### Oxygen-doped crystals: gap between filled and empty levels, change in volume per atom and maximum atomic spin moment

For 7 oxygen-doped crystals the gap between filled and empty levels, change in volume per atom and maximum atomic spin moment were computed with r2SCAN, using VASP, and the results are listed below.

| crystal | crystal structure | defect | gap between filled and empty levels (eV) | change in volume (%) | max. spin moment of an atom (μB) |
|---|---|---|---|---|---|
| Al2PN | Cm | O-doped, cell of 36 atoms | 0.00 | -1.85 | 0.1 |
| BP | zinc blende | O-doped, cell of 54 atoms | 0.13 | -0.98 | 0.3 |
| Al5GaAs3P3 | P3m1 | O-doped, cell of 36 atoms | 0.31 | -2.04 | 0.1 |
| Si5SnN8 | Pm | O-doped, cell of 28 atoms | 0.37 | -0.84 | 0.2 |
| Al5GaN6 | P31m | O-doped, cell of 36 atoms | 0.54 | 1.02 | 0.3 |
| K2BrCl | R-3m | O-doped, cell of 28 atoms | 1.96 | -2.18 | 0.7 |
| BeF2 | P3_121 | O-doped, cell of 27 atoms | 2.31 | 0.61 | 0.7 |

On the whole, the gap between filled and empty levels rises along with the maximum atomic spin moment: where the maximum atomic spin moment is larger, the gap between filled and empty levels is usually larger too. O-doped BP and O-doped Si5SnN8 are a case where the trend breaks. Although O-doped BP has the larger maximum atomic spin moment, at 0.3 μB versus 0.2 μB, its gap between filled and empty levels is smaller, at 0.13 eV versus 0.37 eV. O-doped BeF2 has the largest gap between filled and empty levels, at 2.31 eV, while O-doped Al2PN has the smallest, at 0.00 eV. Among the crystals, 3 contain phosphorus. Their average gap between filled and empty levels is 0.15 eV, against 1.29 eV for the rest of the table.